A survey of minimum direct gaps in crystals that contain lutetium

Listed below are 14 crystals that contain lutetium together with their minimum direct gaps, as calculated with r2SCAN in VASP. The crystal structures had been relaxed beforehand with PBEsol. It should be kept in mind that the mean atomic mass follows from the formula alone and is not a computed result.

| crystal | structure | minimum direct gap (eV) | mean atomic mass (u) |
|---|---|---|---|
| LuScNi2Sb2 | R3m | 1.266 | 97 |
| LuCuIN | P3m1 | 1.649 | 95 |
| LiLu4CuAg2S8 | Cm | 2.155 | 78 |
| RbLuTe2 | R-3m | 2.486 | 129 |
| LuNbO4 | P-4m2 | 2.511 | 55 |
| LuAl2BiO6 | P4/mmm | 3.288 | 53 |
| LuYO3 | P6_3/mmc | 3.687 | 62 |
| Lu3TaO7 | C222_1 | 3.860 | 74 |
| LuGaO3 | Imm2 | 4.086 | 59 |
| LuOF | R-3m | 4.173 | 70 |
| LuAl2BO6 | R32 | 4.374 | 34 |
| LuScTa2O8 | P2 | 4.700 | 59 |
| LuYAl2O6 | R32 | 5.993 | 41 |
| LuAl3O6 | R3 | 6.108 | 35 |

The minimum direct gap spans a range from 1.266 eV for LuScNi2Sb2 to 6.108 eV for LuAl3O6. As a rule, crystals with a higher mean atomic mass tend to have a smaller minimum direct gap, though the tendency is not strict.

A counterexample is provided by LuOF and LuNbO4. With a mean atomic mass of 70 u, LuOF lies above LuNbO4 at 55 u, but its minimum direct gap, at 4.173 eV, is larger than the 2.511 eV found for LuNbO4. Likewise, LuGaO3 and LuAl2BiO6 do not follow the general pattern: the mean atomic mass is higher for LuGaO3 (59 u) than for LuAl2BiO6 (53 u), while the minimum direct gap is larger for LuGaO3 (4.086 eV) than for LuAl2BiO6 (3.288 eV). For the 10 crystals that contain oxygen, the minimum direct gap averages 4.278 eV. The other crystals in the table average 1.889 eV.